# Debye temperature, shear modulus and Poisson's ratio of crystals of space group Pm that contain nitrogen

Using PET-OMat-S in UPET, we calculated the Debye temperature, shear modulus and Poisson's ratio of 10 crystals of space group Pm that contain nitrogen, and the results are listed below.

```
crystal	elastic Debye temperature (K)	shear modulus (GPa)	Poisson's ratio
Ta2WCN2	497.1	161.5	0.28
ZrHf3Ti2N6	552.6	139.3	0.26
ZrZnAl2N4	581.5	73.4	0.30
Al3GaP2N2	600.2	66.3	0.26
Al2Ga4P3N3	497.3	58.4	0.26
AlGaPN	513.8	56.6	0.27
SiGeSnN4	456.2	51.3	0.34
AlGaAsN	398.9	43.6	0.25
Ga2In2As3N	279.1	31.5	0.28
AlGaSbN	306.8	30.7	0.33
```

The table spans Debye temperature values from 279.1 K for Ga2In2As3N up to 600.2 K for Al3GaP2N2. On the whole, Debye temperature and shear modulus go together here: where the Debye temperature is higher, the shear modulus is usually higher too. Exceptions exist. For Al3GaP2N2, the Debye temperature is 600.2 K and the shear modulus 66.3 GPa, for Ta2WCN2 they are 497.1 K and 161.5 GPa, so the Debye temperature of Al3GaP2N2 is higher while its shear modulus is lower. Of the crystals listed, 3 contain phosphorus. Their mean Debye temperature is 537.1 K, while the others have a mean of 438.9 K.